**Computed density of states near the Fermi level and volume per atom of crystals of space group P4mm**

Listed are 8 crystals of space group P4mm with their density of states near the Fermi level and volume per atom, as calculated in GPAW with PBEsol.

```
crystal      DOS within 0.2 eV of the Fermi level (states/eV per atom)  volume per atom (Å³)
Cu3Se2                                                           0.483                 16.31
LiLaCu4Ge4                                                       0.432                 17.05
LiLaAg4Ge4                                                       0.435                 20.15
Cu4BiAs                                                          0.332                 15.58
Al2CuAg                                                          0.370                 14.91
Ti3Ta2CuRu4                                                      0.471                 14.60
LiLaAu4Ge4                                                       0.424                 20.36
Ti2CuAg                                                          0.583                 15.13
```

Of the crystals listed, LiLaAu4Ge4 had the largest volume per atom, 20.36 Å³, and Ti3Ta2CuRu4 the smallest volume per atom, 14.60 Å³. The data gave no sign of a clear link between density of states near the Fermi level and volume per atom. A mean volume per atom of 19.19 Å³ was found for the 3 crystals that contain germanium, and of 15.31 Å³ for the others. With one element moving down its group, as in LiLaCu4Ge4 17.05 Å³, LiLaAg4Ge4 20.15 Å³, LiLaAu4Ge4 20.36 Å³, the volume per atom rose every time.